The table lists substitution energy, distance to the site's neighbours, change in volume per atom and maximum gap near the Fermi level for 10 gold-doped crystals. All values were calculated with PBEsol in the unnamed plane-wave code.

| crystal | crystal structure | defect | substitution energy (eV) | mean distance to neighbours (Å) | change in volume (%) | max. gap near the Fermi level (eV) |
|---|---|---|---|---|---|---|
| Mg3Zn3SeS5 | P3m1 | Au-doped, cell of 36 atoms | 2.321 | 2.51 | 0.6 | 1.2 |
| CdSiP2 | I-42d | Au-doped, cell of 40 atoms | 0.761 | 2.43 | −0.8 | 0.9 |
| Bi2SeO2 | I4/mmm | Au-doped, cell of 25 atoms | 2.634 | 2.55 | 5.3 | 0.6 |
| SrCd2AsP | P4mm | Au-doped, cell of 30 atoms | 0.520 | 3.07 | −0.8 | 0.8 |
| CdP2 | Pna2_1 | Au-doped, cell of 24 atoms | 0.706 | 2.44 | −1.7 | 1.3 |
| ZnS | R3m | Au-doped, cell of 30 atoms | 2.658 | 2.43 | 0.7 | 1.6 |
| Mg2AsI | P3m1 | Au-doped, −0.75% biaxial strain in the (0001) plane, cell of 36 atoms | 1.607 | 2.52 | −0.1 | 0.4 |
| Ta2O5 | C2/c | Au-doped, cell of 42 atoms | 11.559 | 1.99 | −0.6 | 1.3 |
| CdAs2 | I4_122 | Au-doped, cell of 24 atoms | 1.219 | 2.65 | 0.0 | 0.3 |
| Mg2Zn4Te3S3 | Cm | Au-doped, cell of 36 atoms | 1.491 | 2.68 | −0.5 | 0.6 |

On the whole, substitution energy follows change in volume per atom: where the change in volume per atom is larger, the substitution energy tends to be higher. Au-doped Mg3Zn3SeS5 and Au-doped Ta2O5 go against this: Au-doped Mg3Zn3SeS5 has the larger change in volume per atom of the two (0.6 % against −0.6 %), yet its substitution energy is lower, 2.321 eV against 11.559 eV.

Defect energies here are for neutral defects, with atoms exchanged with the pure elements.